**Calculated density of states near the Fermi level and mean nearest-neighbour distance for crystals of space group P-62m that contain germanium**

The table lists the density of states near the Fermi level and mean nearest-neighbour distance of 17 crystals of space group P-62m that contain germanium, calculated with r2SCAN in VASP.

```
crystal      DOS within 0.2 eV of the Fermi level (states/eV per atom)  mean nearest-neighbour distance (Å)
TiReGe                                                            0.21                                 2.55
HfRhGe                                                            0.58                                 2.60
ScAgGe                                                            0.16                                 2.70
TiWGe                                                             0.76                                 2.59
HfFeGe                                                            0.57                                 2.52
Pd3Pt3Si2Ge                                                       0.18                                 2.45
Mg2Ge                                                             0.18                                 2.74
Cu2Ge                                                             0.28                                 2.45
YAgGe                                                             0.10                                 2.81
ScRuGe                                                            0.26                                 2.60
CaAgGe                                                            0.48                                 2.85
Ti3Co3Si2Ge                                                       0.69                                 2.40
TiPdGe                                                            0.49                                 2.56
TiCoGe                                                            0.59                                 2.45
Zr6NiGe2                                                          1.03                                 2.77
Ti3Pd3Si2Ge                                                       0.49                                 2.52
Hf3Cu4Ge2                                                         0.30                                 2.51
```

Of all entries, Zr6NiGe2 has the highest density of states near the Fermi level, at 1.03 states/eV per atom, and YAgGe the lowest, at 0.10 states/eV per atom. Here the mean nearest-neighbour distance does not follow the density of states near the Fermi level in any obvious way. Averaged over the 3 entries that contain silver, the density of states near the Fermi level is 0.25 states/eV per atom. For the rest it is 0.47 states/eV per atom.